Computed lattice parameter c and volume per atom of crystals of space group R-3c that contain hydrogen

For 6 crystals of space group R-3c that contain hydrogen I calculated the lattice parameter c and volume per atom with PBE, running the calculations in VASP. The results are in the table that follows.

| crystal | c (Å) | volume per atom (Å³) |
|---|---|---|
| TaHO3 | 14.43 | 9.1 |
| AlH3 | 11.83 | 8.6 |
| IrH3 | 10.85 | 7.0 |
| RhH3 | 10.77 | 6.8 |
| CoH3 | 10.00 | 5.5 |
| RuH3 | 9.45 | 6.5 |

The lattice parameter c ranges from 9.45 Å for RuH3 to 14.43 Å for TaHO3. Crystals with a larger volume per atom mostly have a larger lattice parameter c as well. The tendency does not hold for RuH3 and CoH3. The volume per atom of RuH3 is 6.5 Å³ and that of CoH3 is 5.5 Å³, but the lattice parameter c of RuH3, 9.45 Å, is smaller than the 10.00 Å of CoH3. The series CoH3 10.00 Å, RhH3 10.77 Å, IrH3 10.85 Å differs in a single element, taken from successive rows of one group, and the lattice parameter c grows from each member to the next.